All values of minimum optical phonon frequency, maximum zone-centre phonon frequency without LO shift, formation energy and minimum direct gap in the table refer to 10 crystals of space group C2 and were computed with the unnamed code at the PBEsol level.

```
crystal      min. optical phonon at Γ (cm⁻¹)  max. phonon at Γ, no LO shift (cm⁻¹)  formation energy (eV/atom)  minimum direct gap (eV)
ZnHg2Te3                                27.0                                 196.9                      -0.161                     0.72
Al2Ag2TeSe3                             25.5                                 348.0                      -0.494                     1.01
HfSi5Ge6                                46.5                                 387.1                       0.183                     0.46
AlGa2In3P6                              75.1                                 409.6                      -0.318                     1.17
Si5Ge7                                  80.6                                 460.1                       0.012                     0.56
AlPSe2S2                                58.9                                 525.9                      -0.467                     1.61
Si2SnO6                                108.9                                1052.4                      -2.342                     3.53
LuYSi2O7                                99.6                                1062.4                      -3.290                     4.73
LuScSi2O7                              117.3                                1078.9                      -3.260                     4.81
SnC2O6                                  83.8                                1124.6                      -1.142                     3.28
```

In general, a higher formation energy goes along with a smaller minimum direct gap in this set. Not all pairs follow the trend. For AlGa2In3P6, the formation energy is higher than for Al2Ag2TeSe3 (-0.318 eV/atom against -0.494 eV/atom), while the minimum direct gap of AlGa2In3P6 (1.17 eV) is larger than that of Al2Ag2TeSe3 (1.01 eV). The largest minimum direct gap in the table is found for LuScSi2O7, at 4.81 eV, and the smallest for HfSi5Ge6, at 0.46 eV. A mean minimum direct gap of 4.09 eV is found for the 4 crystals that contain oxygen, against 0.92 eV for the remaining crystals.